The maximum zone-centre phonon frequency without LO shift, mean nearest-neighbour distance and minimum optical phonon frequency of 12 crystals that contain molybdenum are given below. These values come from calculations with MACE-MPA-0 in MACE.

```json
[
  {"crystal": "WMoSi2C4", "structure": "P3m1", "max. phonon at Γ, no LO shift (cm⁻¹)": 716.2, "mean nearest-neighbour distance (Å)": 1.923, "min. optical phonon at Γ (cm⁻¹)": -64.94},
  {"crystal": "MoN", "structure": "wurtzite", "max. phonon at Γ, no LO shift (cm⁻¹)": 564.5, "mean nearest-neighbour distance (Å)": 2.011, "min. optical phonon at Γ (cm⁻¹)": 86.05},
  {"crystal": "Hf2TiMoO8", "structure": "Pm", "max. phonon at Γ, no LO shift (cm⁻¹)": 658.0, "mean nearest-neighbour distance (Å)": 2.024, "min. optical phonon at Γ (cm⁻¹)": 28.19},
  {"crystal": "ZrAlMoN3", "structure": "I4mm", "max. phonon at Γ, no LO shift (cm⁻¹)": 537.5, "mean nearest-neighbour distance (Å)": 2.093, "min. optical phonon at Γ (cm⁻¹)": -29.50},
  {"crystal": "ZrMo2N3", "structure": "Cmc2_1", "max. phonon at Γ, no LO shift (cm⁻¹)": 574.2, "mean nearest-neighbour distance (Å)": 2.175, "min. optical phonon at Γ (cm⁻¹)": 97.69},
  {"crystal": "Hf2Ta3MoC6", "structure": "Cm", "max. phonon at Γ, no LO shift (cm⁻¹)": 731.6, "mean nearest-neighbour distance (Å)": 2.211, "min. optical phonon at Γ (cm⁻¹)": 66.94},
  {"crystal": "CoMoSi4", "structure": "Cmme", "max. phonon at Γ, no LO shift (cm⁻¹)": 378.8, "mean nearest-neighbour distance (Å)": 2.455, "min. optical phonon at Γ (cm⁻¹)": -39.35},
  {"crystal": "ZrCoMoSi2", "structure": "I-4m2", "max. phonon at Γ, no LO shift (cm⁻¹)": 474.5, "mean nearest-neighbour distance (Å)": 2.478, "min. optical phonon at Γ (cm⁻¹)": 107.06},
  {"crystal": "VMoSi4", "structure": "F222", "max. phonon at Γ, no LO shift (cm⁻¹)": 425.4, "mean nearest-neighbour distance (Å)": 2.498, "min. optical phonon at Γ (cm⁻¹)": 174.33},
  {"crystal": "MoSiGe", "structure": "Cmmm", "max. phonon at Γ, no LO shift (cm⁻¹)": 370.9, "mean nearest-neighbour distance (Å)": 2.638, "min. optical phonon at Γ (cm⁻¹)": 157.39},
  {"crystal": "RhMo7", "structure": "Amm2", "max. phonon at Γ, no LO shift (cm⁻¹)": 175.9, "mean nearest-neighbour distance (Å)": 2.639, "min. optical phonon at Γ (cm⁻¹)": -95.79},
  {"crystal": "Zr3MoSi2", "structure": "Fmm2", "max. phonon at Γ, no LO shift (cm⁻¹)": 238.6, "mean nearest-neighbour distance (Å)": 2.699, "min. optical phonon at Γ (cm⁻¹)": 35.12}
]
```

Look at the column for the maximum zone-centre phonon frequency without LO shift. Its largest entry, 731.6 cm⁻¹, is that of Hf2Ta3MoC6. Its smallest entry, 175.9 cm⁻¹, is that of RhMo7. Compare any two crystals in the table. In most cases, the one with the higher maximum zone-centre phonon frequency without LO shift has the smaller mean nearest-neighbour distance. An exception to the trend: Hf2Ta3MoC6 has a higher maximum zone-centre phonon frequency without LO shift than MoN (731.6 cm⁻¹ against 564.5 cm⁻¹), but a larger mean nearest-neighbour distance (2.211 Å against 2.011 Å). Look at the signs of the phonon frequencies in the table. A negative value marks an imaginary frequency. Such a frequency tells us that this form of the structure is not stable.